Maximum atomic spin moment, change in volume per atom and distance to the site's neighbours for a set of point defects in crystals that contain silicon

For 6 point defects in crystals that contain silicon, the table gives the maximum atomic spin moment, change in volume per atom and distance to the site's neighbours as calculated with PBEsol in the unnamed plane-wave code.

| crystal | crystal structure | defect | max. spin moment of an atom (μB) | change in volume (%) | mean distance to neighbours (Å) |
|---|---|---|---|---|---|
| ZrSiO4 | I4_1/amd | Sb-doped, cell of 48 atoms | 0.25 | 0.7 | 2.24 |
| EuCo9Si2 | I4_1/amd | Pt-doped, cell of 24 atoms | 6.39 | 1.9 | 2.62 |
| SmMn2Si2 | I4/mmm | 25% Mo, −3% biaxial strain in the (001) plane | 5.39 | 2.6 | 2.46 |
| Co3PtSi4 | R3 | 12.5% Ni | 0.16 | 0.2 | 2.58 |
| Co3RuSi4 | R3 | As-doped, cell of 32 atoms | 0.20 | 0.7 | 2.62 |
| SiO2 | P4_12_12 | 25% Au | 0.21 | -6.5 | 1.94 |

Crystals with a larger change in volume per atom mostly have a larger maximum atomic spin moment as well. An exception: SmMn2Si2 with 25% Mo, with a larger change in volume per atom than Pt-doped EuCo9Si2 (2.6 % against 1.9 %), has a maximum atomic spin moment of 5.39 μB, which is smaller than the 6.39 μB of Pt-doped EuCo9Si2. The maximum atomic spin moment ranges from 0.16 μB for Co3PtSi4 with 12.5% Ni to 6.39 μB for Pt-doped EuCo9Si2.